# Calculated Debye temperature and Grüneisen parameter for crystals that contain antimony

We look at 12 crystals that contain antimony. Their Debye temperature and Grüneisen parameter were calculated with PET-OMAD-S. The code was UPET 0.3.1.

```
crystal                elastic Debye temperature (K)  Grüneisen parameter at 300 K
PbSb2O6 (P-31m)                               338.64                         0.816
Al2GaSb2P (Cm)                                303.48                         0.511
Li9BiSb2 (Immm)                               290.79                         1.664
PdSbS (P2_13)                                 278.62                         1.453
SrCaMg4Sb4 (C2/m)                             269.36                         1.300
MgPdSb (half-Heusler)                         248.09                         1.800
BaSrMg4Sb4 (C2/m)                             247.51                         1.278
Mg4NiAg3Sb4 (P-43m)                           240.36                         1.910
MgPtSb (half-Heusler)                         237.15                         1.969
Mg6BiSb3 (Cm)                                 222.78                         1.948
MgAuSb (half-Heusler)                         194.86                         2.200
NaSbTe2 (R-3m)                                183.81                         1.891
```

The largest Grüneisen parameter in the table belongs to MgAuSb. The smallest belongs to Al2GaSb2P. Crystals with a larger Grüneisen parameter mostly have a lower Debye temperature. The tendency does not hold for Li9BiSb2 and BaSrMg4Sb4. The Grüneisen parameter is 1.664 for Li9BiSb2 and 1.278 for BaSrMg4Sb4. The Debye temperature is 290.79 K for Li9BiSb2 and 247.51 K for BaSrMg4Sb4, so higher for Li9BiSb2. MgPtSb versus NaSbTe2 is likewise an exception. Grüneisen parameter: 1.969 for MgPtSb, 1.891 for NaSbTe2. So MgPtSb has the larger Grüneisen parameter. Debye temperature: 237.15 K for MgPtSb, 183.81 K for NaSbTe2. So its Debye temperature is higher. For the 7 crystals that contain magnesium, the mean Grüneisen parameter comes to 1.772. For all other crystals, it comes to 1.267.